Table of maximum gap near the Fermi level and distance to the site's neighbours for point defects in crystals that contain aluminium

The maximum gap near the Fermi level and distance to the site's neighbours in this table were calculated for 9 point defects in crystals that contain aluminium with r2SCAN+D3(BJ)-ATM. The calculations were run in the unnamed plane-wave code.

```
crystal,crystal structure,defect,max. gap near the Fermi level (eV),mean distance to neighbours (Å)
CaAl2O4,P2_1/m,"Na-doped, cell of 28 atoms",6.073,2.470
MgAl2O4,Cmcm,"H-doped, cell of 70 atoms",4.422,2.000
YAlO3,Pnma,"Sn-doped, cell of 40 atoms",4.371,2.143
AlN,wurtzite,"C-doped, +2.4% biaxial strain in the (0001) plane, cell of 48 atoms",3.175,1.981
Al4GaInAs2P4,C2,"S-doped, cell of 36 atoms",1.770,2.485
GaAlP2,P-4m2,"Ge-doped, cell of 32 atoms",1.586,2.378
Al5In2As4P3,R3m,"Te-doped, cell of 42 atoms",1.377,2.715
AlCuSe2,I-42d,"Cd-doped, cell of 40 atoms",1.360,2.649
AlAs,zinc blende,"Nb-doped, cell of 54 atoms",0.689,2.543
```

Where the maximum gap near the Fermi level is larger, the distance to the site's neighbours is mostly smaller. For Na-doped CaAl2O4 (maximum gap near the Fermi level 6.073 eV, distance to the site's neighbours 2.470 Å) and C-doped AlN (maximum gap near the Fermi level 3.175 eV, distance to the site's neighbours 1.981 Å), the tendency fails: the larger maximum gap near the Fermi level belongs to Na-doped CaAl2O4, yet its distance to the site's neighbours is larger. The 3 crystals that contain oxygen have a mean maximum gap near the Fermi level of 4.955 eV, and the others one of 1.659 eV. Among these crystals, Na-doped CaAl2O4 has the largest maximum gap near the Fermi level, at 6.073 eV, and Nb-doped AlAs the smallest, at 0.689 eV.